For 10 films that contain sodium we computed the surface energy and mean nearest-neighbour distance with PET-OMat-S+D3(BJ) in UPET, and the results are collected in the table.

| crystal | crystal structure | film | surface energy (J/m²) | mean nearest-neighbour distance (Å) |
|---|---|---|---|---|
| NaCoO2(11-20) | R-3m | 4.3 Å | 1.459 | 1.9571 |
| Na3VO4(100) | I-42m | 7.5 Å | 1.026 | 1.9137 |
| NaLaTe2(10-10) | R-3m | 6.6 Å | 0.707 | 3.0577 |
| NaSi2(001) | P4_132 | 8.0 Å | 0.631 | 2.5592 |
| Na2PdC2(11-20) | P-3m1 | 8.9 Å | 0.630 | 1.9040 |
| BaNaBi(10-10) | P-62m | 22.3 Å | 0.613 | 3.3649 |
| NaSbTe2(11-20) | R-3m | 10.9 Å | 0.569 | 2.9948 |
| K3Na2Cl5(100) | Immm | 6.2 Å | 0.407 | 2.8774 |
| NaI(110) | rock salt | 6.8 Å | 0.344 | 3.1394 |
| NaNO2(100) | Imm2 | 3.5 Å | 0.293 | 1.5294 |

In this table the mean nearest-neighbour distance and the surface energy show no clear relation to each other. The largest mean nearest-neighbour distance belongs to BaNaBi(10-10) (3.3649 Å), the smallest mean nearest-neighbour distance to NaNO2(100) (1.5294 Å).